## Table of minimum direct gap and ionisation energy for films with (11-20) faces

For each of 9 films with (11-20) faces, the minimum direct gap and ionisation energy were calculated with PBE in GPAW 26.7.0 and entered in the table below. Structural relaxation preceded these calculations and was done with PBEsol.

| crystal | crystal structure | film | minimum direct gap (eV) | ionisation energy (eV) |
|---|---|---|---|---|
| BN(11-20) | wurtzite | 5.1 Å | 3.93 | 6.565 |
| Si(11-20) | P6_3/mmc | 5.7 Å, H-capped | 2.39 | 5.233 |
| GaAlN2(11-20) | P3m1 | 7.9 Å | 2.20 | 5.699 |
| Ag2IBr(11-20) | R3m | 8.9 Å | 1.76 | 5.855 |
| MgZn3O4(11-20) | P3m1 | 8.1 Å | 1.69 | 5.881 |
| Ca2IN(11-20) | R-3m | 3.8 Å | 1.43 | 3.294 |
| Ga5In3Sb2N10(11-20) | – | 8 Å, Sb at the surface | 1.40 | 4.980 |
| B2PN(11-20) | P3m1 | 7.2 Å | 1.18 | 4.895 |
| PtTeSe(11-20) | P3m1 | 3.9 Å | 0.85 | 4.210 |

Sorting the table by ionisation energy shows the minimum direct gap increasing for the most part. An exception is MgZn3O4(11-20): its ionisation energy is higher than that of Si(11-20) (5.881 eV against 5.233 eV), yet its minimum direct gap is smaller (1.69 eV against 2.39 eV).